Results for point defects in crystals that contain palladium: density of states near the Fermi level, outward shift of the neighbours and maximum shift of a host atom

The table below covers 8 point defects in crystals that contain palladium. Its columns give the density of states near the Fermi level, outward shift of the neighbours and maximum shift of a host atom. None of these values was measured. They come from PBE calculations in Quantum ESPRESSO.

| crystal | crystal structure | defect | DOS within 0.4 eV of the Fermi level (states/eV per atom) | mean outward shift of neighbours (Å) | max. shift of a host atom (Å) |
|---|---|---|---|---|---|
| Al2AgPd | Heusler | Ag vacancy, cell of 31 atoms | 0.23 | -0.16 | 0.157 |
| NbPd2MoSi2 | Pmn2_1 | Si vacancy (next to 2 Mo, 3 Nb and 4 Pd), cell of 23 atoms | 0.58 | -0.07 | 0.190 |
| CoPd | R-3m | Pd vacancy, cell of 31 atoms | 1.27 | -0.06 | 0.075 |
| PdBi | NiAs type | Pd vacancy, cell of 31 atoms | 0.52 | -0.05 | 0.061 |
| Pd6Si2Ge | P3 | Si vacancy (site 2 of 2), cell of 26 atoms | 0.36 | -0.04 | 0.199 |
| SrPd2As2 | I4/mmm | Pd vacancy, cell of 24 atoms | 0.47 | -0.04 | 0.046 |
| NiPdGe | P4/nmm | Pd vacancy, cell of 23 atoms | 0.27 | -0.02 | 0.091 |
| PdSe2 | Pa-3 | Pd vacancy, cell of 23 atoms | 0.57 | 0.04 | 0.069 |

The density of states near the Fermi level spans a range from 0.23 states/eV per atom for the Ag vacancy in Al2AgPd to 1.27 states/eV per atom for the Pd vacancy in CoPd. Knowing the density of states near the Fermi level of a crystal in this table does not tell you much about its maximum shift of a host atom. Compare the Si vacancy in NbPd2MoSi2 with the Pd vacancy in PdSe2. The density of states near the Fermi level is almost equal (0.58 states/eV per atom and 0.57 states/eV per atom). The maximum shift of a host atom is not: 0.190 Å for the Si vacancy in NbPd2MoSi2, 0.069 Å for the Pd vacancy in PdSe2.